## Band gap, surface energy and ionisation energy of films that contain phosphorus

The table below lists the band gap, surface energy and ionisation energy of 16 films that contain phosphorus, calculated with PBE in ABINIT.

| crystal | crystal structure | film | band gap (eV) | surface energy (J/m²) | ionisation energy (eV) |
|---|---|---|---|---|---|
| K3P(0001) | P6_3/mmc | 5.1 Å | 0.252 | 0.21 | 2.083 |
| Ga2SbP(11-20) | P3m1 | 6.2 Å | 0.411 | 0.41 | 5.014 |
| Al5Sb2P3(11-20) | R3m | 4.1 Å | 1.901 | 0.49 | 5.593 |
| AlGa2P2N(010) | Cm | 3.7 Å | 2.200 | 0.55 | 5.785 |
| ScAl2P3(11-20) | P-6m2 | 3.6 Å | 0.504 | 0.59 | 5.150 |
| Al5As2P3(11-20) | R3m | 4.0 Å | 2.145 | 0.64 | 5.870 |
| Al2Ga2AsP3(010) | Cm | 7.8 Å | 1.700 | 0.67 | 5.592 |
| AlGa3AsP3(010) | Cm | 7.9 Å | 1.279 | 0.71 | 5.374 |
| AlGaPN(11-20) | R3m | 5.3 Å | 0.677 | 0.74 | 5.272 |
| GaP(110) | zinc blende | 9.7 Å | 1.045 | 0.75 | 5.332 |
| Al5AsP4(11-20) | R3m | 7.8 Å | 1.337 | 0.83 | 5.655 |
| AlGa4P5(100) | I-4m2 | 5.8 Å | 0.509 | 0.83 | 5.468 |
| AlB2P3(11-20) | P3m1 | 8.5 Å | 0.470 | 0.83 | 5.173 |
| AlGa2P3(11-20) | P3m1 | 5.8 Å | 0.539 | 0.85 | 5.531 |
| AlP(110) | zinc blende | 5.8 Å | 0.423 | 0.96 | 5.580 |
| LiPN2(110) | I-42d | 9.7 Å | 2.933 | 1.84 | 6.094 |

As a rule, the band gap and the ionisation energy go up together here, though not in every case. AlGaPN(11-20) and AlP(110) go against this: AlGaPN(11-20) has a band gap of 0.677 eV and AlP(110) one of 0.423 eV, but the ionisation energy is 5.272 eV for AlGaPN(11-20) and 5.580 eV for AlP(110), so that of AlGaPN(11-20) is lower.